The table covers 13 crystals of space group Pm-3m. Their density, density of states near the Fermi level and volume per atom were obtained from calculations with optB86b-vdW in VASP. Unlike the other columns, the mean atomic mass does not come from the calculations but from the formula.

| crystal | mean atomic mass (u) | density (g/cm³) | DOS within 0.2 eV of the Fermi level (states/eV per atom) | volume per atom (Å³) |
|---|---|---|---|---|
| Mn3SnC | 59.11 | 8.461 | 0.8 | 11.60 |
| CaCd3O4 | 55.16 | 6.846 | 0.1 | 13.38 |
| ZrRu3C | 81.29 | 9.984 | 0.3 | 13.52 |
| Ru3SnC | 86.79 | 10.658 | 0.3 | 13.52 |
| Cd3HgO4 | 75.23 | 9.161 | 0.1 | 13.64 |
| SrCd3O4 | 61.11 | 7.129 | 0.2 | 14.23 |
| As | 74.92 | 6.133 | 0.4 | 20.28 |
| Y3GaO | 70.49 | 5.757 | 0.5 | 20.33 |
| Y3AlO | 61.94 | 4.959 | 0.6 | 20.74 |
| Y3InO | 79.51 | 6.182 | 0.6 | 21.36 |
| Se | 78.97 | 5.855 | 0.5 | 22.40 |
| Y3ScO | 65.53 | 4.842 | 1.2 | 22.48 |
| Sn | 118.71 | 6.863 | 0.6 | 28.72 |

Across the table, the density largely falls as the volume per atom rises. The trend does not hold for Sn compared with Y3GaO. With a volume per atom of 28.72 Å³ against 20.33 Å³, Sn still has the higher density, 6.863 g/cm³ against 5.757 g/cm³. Why is Sn denser than Y3GaO with more volume per atom? Its atoms are heavier on average, 118.71 u against 70.49 u. In the series Y3AlO 20.74 Å³, Y3GaO 20.33 Å³, Y3InO 21.36 Å³, one element moves down its group, but the volume per atom does not change in one direction throughout. For CaCd3O4 and ZrRu3C the volume per atom nearly matches (13.38 Å³, 13.52 Å³), while the density clearly does not (6.846 g/cm³, 9.984 g/cm³).